**Density of states near the Fermi level, formation energy and basal-plane Drude plasma energy: values for crystals of space group I4mm**

Listed here are 8 crystals of space group I4mm with their density of states near the Fermi level, formation energy and basal-plane Drude plasma energy. The values were calculated with r2SCAN, using the unnamed code. The mean atomic mass is not a calculated result but follows directly from the formula.

| crystal | DOS within 0.2 eV of the Fermi level (states/eV per atom) | formation energy (eV/atom) | basal-plane Drude plasma energy (eV) | mean atomic mass (u) |
|---|---|---|---|---|
| SrGa3Pt | 0.38 | -0.7402 | 6.0 | 98.4 |
| HfTaNbN3 | 0.32 | -1.3563 | 9.2 | 82.4 |
| SrZn3Ga | 0.41 | -0.3304 | 5.7 | 70.7 |
| HfTiSnN3 | 0.34 | -0.8985 | 7.0 | 64.5 |
| CaZn3Ga | 0.37 | -0.3317 | 6.5 | 61.2 |
| TiAlAg | 0.45 | -0.2163 | 4.0 | 60.9 |
| TiTaNbN3 | 0.43 | -1.3640 | 9.5 | 60.6 |
| TiNbVN3 | 0.59 | -1.3964 | 7.9 | 39.0 |

At one end of the range stands TiTaNbN3, with a basal-plane Drude plasma energy of 9.5 eV. At the other stands TiAlAg, with 4.0 eV. The formation energy and the basal-plane Drude plasma energy broadly move in opposite directions: where the former is higher, the latter is usually lower. The tendency does not hold for HfTaNbN3 and TiNbVN3. With a formation energy of -1.3563 eV/atom, HfTaNbN3 exceeds TiNbVN3 (-1.3964 eV/atom), while its basal-plane Drude plasma energy of 9.2 eV is higher than the 7.9 eV of TiNbVN3.

Calculations of this kind do not show whether all of these crystals can be made, and some exist only on paper.